## Calculated work function, surface energy, density of states near the Fermi level and mean nearest-neighbour distance for films that contain silicon

The following data cover 11 films that contain silicon. For each, the table gives the work function, surface energy, density of states near the Fermi level and mean nearest-neighbour distance, calculated with PBEsol in GPAW.

```
crystal        crystal structure    film  work function (eV)  surface energy (J/m²)  DOS within 0.2 eV of the Fermi level (states/eV per atom)  mean nearest-neighbour distance (Å)
TiSi2(010)                  Fddd   4.1 Å                4.46                  2.170                                                        0.7                               2.4623
TiSiGe(010)               P2_1/c   9.8 Å                4.05                  2.065                                                        0.6                               2.5151
Pd2SiGe(100)              Pmn2_1   5.2 Å                4.59                  1.397                                                        0.4                               2.4118
TiNiSiGe(100)             Pmn2_1   7.6 Å                4.33                  1.393                                                        0.5                               2.4194
W3Si5Ge(010)                Fmm2   6.8 Å                4.42                  2.565                                                        0.7                               2.5244
TiMoSi2(100)              P2_1/m   9.7 Å                4.01                  1.850                                                        0.7                               2.5008
Hf3Si2(100)               P4/mbm   3.5 Å                3.91                  2.630                                                        1.2                               2.6271
WSiGe(100)                  I4mm   9.8 Å                4.91                  2.576                                                        0.6                               2.5909
Si4GeC(100)                 Imm2   7.2 Å                4.82                  1.126                                                        0.3                               2.1383
CoNiSiGe(001)             P2_1/m  17.5 Å                4.56                  1.956                                                        0.5                               2.2850
NbSi2(0001)               P6_222  10.9 Å                4.13                  2.534                                                        0.8                               2.5740
```

The mean nearest-neighbour distance ranges from 2.1383 Å for Si4GeC(100) to 2.6271 Å for Hf3Si2(100). Broadly, the surface energy follows the mean nearest-neighbour distance: a larger mean nearest-neighbour distance mostly goes with a higher surface energy. TiNiSiGe(100) and CoNiSiGe(001) show an exception. The mean nearest-neighbour distance is larger for TiNiSiGe(100) (2.4194 Å, against 2.2850 Å for CoNiSiGe(001)), yet the surface energy of TiNiSiGe(100) is lower: 1.393 J/m² against 1.956 J/m².